Here are density of states near the Fermi level and Fermi velocity for 6 crystals of four elements. None of these are measured. They were calculated with PBEsol in Quantum ESPRESSO 7.5. The structures used here come from an earlier relaxation with PBE. Mean atomic mass comes from the formula alone. No calculation is needed.

\begin{tabular}{lrrrr}
\hline
crystal & structure & mean atomic mass (u) & DOS within 0.2 eV of the Fermi level (states/eV per atom) & mean Fermi velocity (×10⁵ m/s) \\
\hline
IrRuSiGe & P4mm & 98.50 & 0.5 & 4.8 \\
GaInSbN & P3m1 & 80.08 & 0.2 & 4.4 \\
TiAlAgRu & F-43m & 70.95 & 0.7 & 3.7 \\
YVCoCu & Amm2 & 65.58 & 0.7 & 1.8 \\
ZrAlSiC & R3m & 39.58 & 0.4 & 4.6 \\
CrFeCN & P3m1 & 33.46 & 0.7 & 2.4 \\
\hline
\end{tabular}

Crystals with a higher density of states near the Fermi level mostly have a lower Fermi velocity. The tendency does not hold for IrRuSiGe and GaInSbN. The density of states near the Fermi level is 0.5 states/eV per atom for IrRuSiGe and 0.2 states/eV per atom for GaInSbN. The Fermi velocity is 4.8 ×10⁵ m/s for IrRuSiGe and 4.4 ×10⁵ m/s for GaInSbN, so higher for IrRuSiGe.